We consider 6 cobalt-doped crystals. Their distance to the site's neighbours and change in volume per atom were calculated with the unnamed code at the r2SCAN level and are listed below.

| crystal | crystal structure | defect | mean distance to neighbours (Å) | change in volume (%) |
|---|---|---|---|---|
| Fe3Ge | Cu3Au type | Co-doped, cell of 32 atoms | 2.586 | 0.016 |
| ZnTe | zinc blende | Co-doped, cell of 54 atoms | 2.604 | -0.236 |
| AlInIr6 | P4/mmm | Co-doped, cell of 32 atoms | 2.772 | -0.438 |
| AlRu | CsCl type | Co-doped, cell of 32 atoms | 2.554 | -0.780 |
| Ta | bcc | Co-doped, cell of 32 atoms | 2.781 | -1.381 |
| InSb | zinc blende | Co-doped, cell of 32 atoms | 2.579 | -2.234 |

In this table, the change in volume per atom and the distance to the site's neighbours show no clear relation. Of the crystals listed, Co-doped Fe3Ge has the largest change in volume per atom, 0.016 %, and Co-doped InSb the smallest, -2.234 %.